This covers 12 crystals that contain germanium. The density, formation energy and mean nearest-neighbour distance in the table were all obtained from PET-OMat-S calculations in UPET 0.3.1.

```
crystal         structure  density (g/cm³)  formation energy (eV/atom)  mean nearest-neighbour distance (Å)
Si6GeSn5             P31m            4.306                      0.1203                                 2.49
Si3Ge5C2               Cm            4.493                      0.3433                                 2.09
SiGe2Sn             I-42d            4.753                      0.0453                                 2.50
Ge4C                 C2/m            5.423                      0.3668                                 2.12
VGeN2                R-3m            6.106                     -0.1412                                 2.13
GeSn3C2                Cm            6.217                      0.6751                                 2.30
HfTi3Si2Ge2          Pmmm            6.684                     -0.4654                                 2.64
La2Zn3NiPd3Ge3       P3m1            8.054                     -0.5790                                 2.71
TaWSi3Ge             Amm2            9.879                     -0.2585                                 2.67
Ta2NbVGe2            P3m1           10.238                      0.0856                                 2.63
W3Si4Ge2             Fmm2           10.489                     -0.1680                                 2.62
Au2Ge            P6_3/mmc           13.984                      0.0664                                 2.77
```

Of all the crystals listed, Au2Ge has the highest density and Si6GeSn5 the lowest density: 13.984 g/cm³ and 4.306 g/cm³, respectively. Crystals with a larger mean nearest-neighbour distance mostly have a higher density as well, though not in every case. It doesn't hold for Si6GeSn5 and Ge4C. With 2.49 Å against 2.12 Å, Si6GeSn5 has the larger mean nearest-neighbour distance of the two, yet its density (4.306 g/cm³) is lower than that of Ge4C (5.423 g/cm³). The mean density is 5.092 g/cm³ among the 3 crystals that contain tin and 8.372 g/cm³ among the remaining ones.